# Calculated volume per atom and density in crystals of two elements

Calculated volume per atom and density are given here for 13 crystals of two elements. The method is PBE, and the program is the unnamed code. The column of mean atomic mass needs no calculation. The formula fixes it. PBE typically overestimates volumes by a small amount. Densities are correspondingly underestimated.

| crystal | structure | volume per atom (Å³) | mean atomic mass (u) | density (g/cm³) |
|---|---|---|---|---|
| Ba2Au | I4/mmm | 41.6 | 157.2 | 6.28 |
| La2O | P4/mmm | 23.2 | 97.9 | 7.00 |
| Sn4C | P-3m1 | 22.8 | 97.4 | 7.08 |
| Sb3S5 | P4mm | 31.6 | 65.7 | 3.45 |
| InN | zinc blende | 16.1 | 64.4 | 6.65 |
| MoS2 | C2/c | 21.7 | 53.4 | 4.09 |
| MnS | R-3m | 18.4 | 43.5 | 3.93 |
| Si5Ge2 | R-3m | 19.5 | 40.8 | 3.47 |
| AlC | NiAs type | 9.7 | 19.5 | 3.33 |
| ScH2 | P6/mmm | 12.1 | 15.7 | 2.15 |
| NaBe2 | P4/mmm | 20.3 | 13.7 | 1.12 |
| MoH8 | P6/mmm | 6.7 | 11.6 | 2.85 |
| KH3 | Cmm2 | 15.7 | 10.5 | 1.11 |

At 41.6 Å³, Ba2Au has the largest volume per atom in the table. At the other end stands MoH8, with 6.7 Å³. The table shows a tendency. As the volume per atom grows, the mean atomic mass mostly grows as well. One exception is NaBe2. Its volume per atom of 20.3 Å³ exceeds the 16.1 Å³ of InN. Its mean atomic mass, 13.7 u, is nevertheless lower than the 64.4 u of InN. KH3 and AlC likewise run against the tendency. The volume per atom of KH3, 15.7 Å³, is larger than that of AlC, 9.7 Å³. The mean atomic mass of KH3, 10.5 u, is still lower than that of AlC, 19.5 u.